### Data set on crystals that contain niobium, with volume per atom, formation energy and density

r2SCAN+D3(BJ) calculations in the unnamed code gave the volume per atom, formation energy and density listed here for 9 crystals that contain niobium. The mean atomic mass came from the formula, not from the calculations.

```
crystal,structure,volume per atom (Å³),mean atomic mass (u),formation energy (eV/atom),density (g/cm³)
Nb2Te3Se,P3m1,26.0,107.9,-0.6228,6.894
NbPtSe2S2,P2/m,21.4,85.0,-0.6601,6.597
NbMo3Se8,Pmm2,20.8,84.4,-0.8007,6.745
Ta2NbC3,P-3m1,11.0,81.8,-0.7439,12.294
HfNbCN,C2,11.4,74.4,-1.3113,10.822
Nb2As3P,Cm,17.4,73.6,-0.6702,7.011
Nb2WMoS8,Pmm2,18.7,60.2,-1.1493,5.347
NbSnS4,P-6m2,21.0,56.6,-0.7478,4.479
TiNbCN,P4/mmm,10.3,41.7,-1.3009,6.706
```

- The highest formation energy was found for Nb2Te3Se, at -0.6228 eV/atom. The lowest formation energy was that of HfNbCN, at -1.3113 eV/atom.
- In most pairs of crystals, the one with the higher formation energy also had the larger volume per atom.
- Against this tendency, Ta2NbC3 had a higher formation energy than Nb2WMoS8 (-0.7439 eV/atom and -1.1493 eV/atom) but a smaller volume per atom (11.0 Å³ and 18.7 Å³).
- Of the crystals listed, 3 contain carbon. Their mean formation energy was -1.1187 eV/atom, that of the others -0.7752 eV/atom.
- A similar formation energy (-0.7439 eV/atom for Ta2NbC3, -0.7478 eV/atom for NbSnS4) did not mean a similar volume per atom, which came out as 11.0 Å³ and 21.0 Å³.